The Poisson's ratio, estimated Vickers hardness, transverse speed of sound and density of crystals of 5 elements

For 8 crystals of 5 elements, the Poisson's ratio, estimated Vickers hardness, transverse speed of sound and density were calculated with MACE-MPA-0 using MACE, and the results are collected in the following table.

| crystal | Poisson's ratio | estimated Vickers hardness (GPa) | transverse speed of sound (km/s) | density (g/cm³) |
|---|---|---|---|---|
| AlGaIn2AsP3 (Cm) | 0.30 | 5.2 | 2.845 | 4.23 |
| AlGaIn2Sb2As2 (Fmm2) | 0.30 | 3.4 | 2.104 | 5.04 |
| AlGa2In2Sb3As2 (Cm) | 0.29 | 3.4 | 2.114 | 5.10 |
| Al4Ga2SbAs4P (C222) | 0.29 | 5.3 | 2.934 | 4.06 |
| Al2Ga2InAs4P (Cm) | 0.30 | 4.9 | 2.707 | 4.42 |
| Al2GaIn3Sb3As3 (Pmm2) | 0.31 | 3.4 | 2.125 | 4.96 |
| Al3GaInAs3P2 (Cm) | 0.31 | 5.3 | 2.989 | 3.92 |
| Al2Ga2In2SbAs5 (C2) | 0.30 | 4.0 | 2.353 | 4.80 |

In general, the transverse speed of sound is lower where the density is higher, with some exceptions. Not every pair follows this rule. With 5.10 g/cm³ against 5.04 g/cm³, AlGa2In2Sb3As2 has a higher density than AlGaIn2Sb2As2, but its transverse speed of sound is higher: 2.114 km/s compared with 2.104 km/s.

Not all of these crystals are necessarily obtainable in practice, since calculations like these cannot show that, and some exist only on paper.